**Crystals that contain nitrogen and their calculated band gap and effective hole mass**

Listed below are 8 crystals that contain nitrogen together with their band gap and effective hole mass. These quantities were computed at the r2SCAN+D3(BJ) level, and the unnamed code was used for all calculations. The crystal structures had been relaxed beforehand with PBE.

```
crystal,structure,band gap (eV),hole mass (mₑ)
V3Bi3N8,Pm,0.47,0.943
YScN2,C2,0.48,0.376
Sc2AlInN4,Cm,1.72,0.528
YAlGa2N4,Pm,2.05,2.748
Sc2Al2InN5,Cm,2.08,0.597
Sc2Ga2InN5,Cm,2.14,0.503
Sc2AlGaInN5,Cm,2.17,0.532
ScInN2,C2,2.17,1.494
```

The smallest effective hole mass is obtained for YScN2, with 0.376 mₑ, and the largest for YAlGa2N4, with 2.748 mₑ. The band gap does not vary in any systematic way with the effective hole mass for these crystals.